This memo covers 10 films that contain oxygen. Their surface energy, ionisation energy and electron affinity were calculated with the unnamed plane-wave code using r2SCAN+D3(BJ)-ATM, and the results are tabulated below.

\begin{tabular}{lrrrrr}
\hline
crystal & crystal structure & film & surface energy (J/m²) & ionisation energy (eV) & electron affinity (eV) \\
\hline
BiVO4(100) & I4\_1/amd & 7.3 Å & 0.5 & 7.665 & 4.2 \\
Ta2O5(010) & Cmmm & 6.5 Å & 0.9 & 5.896 & 3.5 \\
Mg4VO5(001) & I4/m & 4.2 Å & 1.3 & 1.899 & 1.6 \\
NbGaO4(010) & P2/c & 16.7 Å & 1.4 & 7.742 & 4.4 \\
SnO2(110) & Pbcn & 3.7 Å & 1.4 & 8.009 & 5.7 \\
YNbO4(010) & C2/c & 16.4 Å & 1.4 & 7.407 & 3.6 \\
SiGeO4(100) & Cmmm & 9.2 Å & 1.6 & 8.160 & 4.7 \\
In2O3(010) & Pbcn & 5.5 Å & 1.6 & 6.495 & 5.4 \\
MgSnO3(11-20) & R-3 & 10.7 Å & 1.9 & 7.048 & 5.1 \\
Ga2O3(010) & Pbcn & 10.0 Å & 1.9 & 6.939 & 5.3 \\
\hline
\end{tabular}

Crystals whose surface energy is higher mostly show a larger electron affinity as well. MgSnO3(11-20) and SnO2(110) are an exception: the surface energy of MgSnO3(11-20) is higher (1.9 J/m² against 1.4 J/m²), but its electron affinity of 5.1 eV is smaller than that of SnO2(110) (5.7 eV).